The table below lists the Debye temperature, elastic constant C13 and bulk modulus of 15 crystals that contain zinc, as calculated with CHGNet 0.3.0 in the chgnet package.

```
crystal    structure  elastic Debye temperature (K)  C13 (GPa)  bulk modulus (GPa)
ZnGeP2         I-42d                          184.3         52                  58
ZnSnP2         I-42d                          192.7         55                  61
ZnCu2GeS4      I-42m                          198.1         64                  68
ZnSe        wurtzite                          215.8         29                  46
Zn2SeS         P-4m2                          245.0         32                  38
ZnSiP2         I-42d                          267.1         46                  54
ZnS         wurtzite                          291.4         50                  67
ZnSnN2          P3m1                          293.6         68                  98
MgZnCd2O4        R3m                          293.8         70                  95
MgZn4CdO6       P3m1                          340.3         81                 106
ZnO         wurtzite                          355.6         91                 122
MgZn2O3         P3m1                          375.8         77                 113
ZnGeN2          P3m1                          391.8         74                 115
Y2ZnNiO6         R-3                          416.1        110                 159
ZnSiN2          P3m1                          488.2         92                 152
```

- The highest elastic constant C13 in this set belongs to Y2ZnNiO6 (110 GPa), and the lowest elastic constant C13 belongs to ZnSe (29 GPa).
- As a broad tendency, the crystals with a higher elastic constant C13 are also the ones with a higher bulk modulus, though not in every case.
- One exception is MgZn4CdO6 compared with ZnGeN2. Although the elastic constant C13 of MgZn4CdO6 is higher, at 81 GPa against 74 GPa, its bulk modulus of 106 GPa is lower than the 115 GPa of ZnGeN2.
- The elastic constant C13 drops steadily through the series ZnO 91 GPa, ZnS 50 GPa, ZnSe 29 GPa, where one element is replaced by the next one down its group.
- A mean elastic constant C13 of 86 GPa is found for the 5 crystals that contain oxygen, and one of 56 GPa for the remaining crystals.